# Selenium-doped crystals: substitution energy and density of states near the Fermi level

The following table gives calculated values of substitution energy and density of states near the Fermi level for 16 selenium-doped crystals. All calculations used PBE+D3(BJ) and were run in VASP.

```
crystal    crystal structure                      defect  substitution energy (eV)  DOS within 0.4 eV of the Fermi level (states/eV per atom)
TiPtTe3S                  Pm  Se-doped, cell of 24 atoms                      −0.1                                                      0.284
P                       Cmce  Se-doped, cell of 24 atoms                       0.9                                                      0.176
Zr3Te5S                 P3m1  Se-doped, cell of 36 atoms                      −0.6                                                      0.316
ReSnS4                 P-6m2  Se-doped, cell of 24 atoms                       0.2                                                      0.348
HfNbSnS6                P3m1  Se-doped, cell of 36 atoms                       0.4                                                      0.243
Y2Te5                   Cmcm  Se-doped, cell of 28 atoms                      −0.4                                                      0.217
ReMoTeS3                P3m1  Se-doped, cell of 24 atoms                      −0.7                                                      0.248
VPBr                  P6_3mc  Se-doped, cell of 24 atoms                       0.1                                                      0.632
TaMoS4                  Pmmn  Se-doped, cell of 24 atoms                       0.6                                                      0.433
TaS2               CdI2 type  Se-doped, cell of 27 atoms                       0.6                                                      0.432
TiPdMoS6                  Cm  Se-doped, cell of 45 atoms                       0.3                                                      0.248
Au2IBr                  Amm2  Se-doped, cell of 32 atoms                       1.0                                                      0.238
TiReMo2S8               Pmm2  Se-doped, cell of 24 atoms                       0.5                                                      0.445
Sn2TeS3                 P3m1  Se-doped, cell of 24 atoms                      −0.6                                                      0.210
VInP2I2                P-6m2  Se-doped, cell of 24 atoms                       0.6                                                      0.534
WMoTe4                P2_1/m  Se-doped, cell of 24 atoms                      −0.6                                                      0.331
```

Of all entries, Se-doped Au2IBr has the highest substitution energy (1.0 eV) and Se-doped ReMoTeS3 the lowest (−0.7 eV). The substitution energy and the density of states near the Fermi level show no clear relation in this table. The 6 crystals that contain tellurium have a mean substitution energy of −0.5 eV. The others have a mean of 0.5 eV.

Only neutral defects are considered, and the reference for exchanged atoms is the pure elements.